Maximum atomic spin moment and maximum gap near the Fermi level of point defects in crystals that contain oxygen

For 11 point defects in crystals that contain oxygen I computed maximum atomic spin moment and maximum gap near the Fermi level at the r2SCAN+rVV10 level in the unnamed plane-wave code. The table gives the values. Before these calculations, I had relaxed the crystal structures with r2SCAN.

```
crystal    crystal structure                                      defect  max. spin moment of an atom (μB)  max. gap near the Fermi level (eV)
ZrHf3O8                P-42m                  In-doped, cell of 48 atoms                             0.038                               4.865
Sc3GaO6                  R-3                  Pb-doped, cell of 40 atoms                             0.169                               2.181
Na7Al3O8                 P-1  Na vacancy (site 4 of 7), cell of 35 atoms                             0.232                               3.431
LaYNb2O8                  C2                                      25% Zr                             0.237                               3.988
WMoO6                   P4cc                Mo vacancy, cell of 31 atoms                             0.322                               0.374
HfTiO4                Pmc2_1           Hf interstitial, cell of 25 atoms                             0.393                               2.939
Na2NiO2                 Immm                  Cu-doped, cell of 35 atoms                             0.617                               1.024
GeNi2O4               spinel                  Pd-doped, cell of 28 atoms                             1.681                               0.856
Ba2LaRuO6                P-1                  Co-doped, cell of 40 atoms                             1.805                               0.464
LiLa2FeO6                R-3                   S-doped, cell of 40 atoms                             2.472                               0.956
CrFeO3                   R-3                  Co-doped, cell of 40 atoms                             3.766                               0.792
```

Of all the crystals, In-doped ZrHf3O8 has the largest maximum gap near the Fermi level, at 4.865 eV, and the Mo vacancy in WMoO6 has the smallest, at 0.374 eV. In most cases a larger maximum atomic spin moment goes along with a smaller maximum gap near the Fermi level. S-doped LiLa2FeO6 and the Mo vacancy in WMoO6 are an exception. S-doped LiLa2FeO6 has the larger maximum atomic spin moment (2.472 μB against 0.322 μB). Yet its maximum gap near the Fermi level is larger, at 0.956 eV against 0.374 eV.